Below are the maximum atomic spin moment and density of states near the Fermi level of 9 aluminium vacancies. We calculated them with PBEsol, using VASP.

```
crystal     crystal structure                                      defect  max. spin moment of an atom (μB)  DOS within 0.4 eV of the Fermi level (states/eV per atom)
TaMnAl10                 P312  Al vacancy (site 2 of 5), cell of 35 atoms                             0.000                                                       0.41
Al2CoAg                P4/mmm                Al vacancy, cell of 31 atoms                             0.390                                                       0.42
AlCo                     C2/m                Al vacancy, cell of 35 atoms                             0.741                                                       0.81
Al5Fe3                 P4/mmm  Al vacancy (site 3 of 3), cell of 31 atoms                             1.182                                                       0.78
AlFe3                   Fm-3m                Al vacancy, cell of 31 atoms                             2.351                                                       0.92
AlFeCo2               Heusler                Al vacancy, cell of 31 atoms                             2.671                                                       0.49
MnAl2FeRh4             P4/mmm  Al vacancy (site 1 of 2), cell of 31 atoms                             3.365                                                       0.54
Al4FeHgS8               F-43m                Al vacancy, cell of 27 atoms                             3.417                                                       0.40
EuAl9CoPd               P-6m2  Al vacancy (2-fold site), cell of 23 atoms                             6.590                                                       0.53
```

These crystals show no clear relation between maximum atomic spin moment and density of states near the Fermi level.